### Results for crystals that contain hafnium: minimum direct gap, effective electron mass, density and mean nearest-neighbour distance

For this part of the work we calculated the minimum direct gap, effective electron mass, density and mean nearest-neighbour distance of 12 crystals that contain hafnium, using PBE as implemented in CP2K, and the results are collected in the table below.

| crystal | structure | minimum direct gap (eV) | electron mass (mₑ) | density (g/cm³) | mean nearest-neighbour distance (Å) |
|---|---|---|---|---|---|
| Zr3HfS8 | C222 | 0.4 | 0.21 | 4.07 | 2.5368 |
| HfAu2S3 | Cc | 2.1 | 1.36 | 6.68 | 2.3513 |
| Sr3HfSnO7 | I4mm | 2.9 | 0.44 | 6.22 | 2.1981 |
| La2Hf2O7 | Fd-3m | 4.6 | 1.57 | 7.89 | 2.1555 |
| HfSnPb2O6 | P4mm | 2.4 | 0.34 | 9.32 | 2.1548 |
| BaSrHfTiO6 | Pmm2 | 2.5 | 0.69 | 6.62 | 2.1367 |
| ZrHf2Pb3O9 | Amm2 | 2.8 | 0.32 | 9.16 | 2.1242 |
| Ca2HfSnO6 | Amm2 | 2.9 | 0.37 | 5.66 | 2.1141 |
| Sr2HfTiO6 | P4mm | 2.6 | 0.69 | 6.21 | 2.1119 |
| HfSn3O8 | C2/m | 1.4 | 0.25 | 7.16 | 2.0915 |
| Zr2HfSiO8 | C222 | 3.3 | 0.93 | 5.53 | 1.9296 |
| ZrHfSiGeO8 | I-4m2 | 4.7 | 1.51 | 6.01 | 1.7733 |

Looking across the table, the effective electron mass and the minimum direct gap mostly move together, so that a larger effective electron mass usually comes with a larger minimum direct gap. Against this trend, HfAu2S3 combines a larger effective electron mass than Ca2HfSnO6 (1.36 mₑ versus 0.37 mₑ) with a minimum direct gap that is smaller (2.1 eV versus 2.9 eV).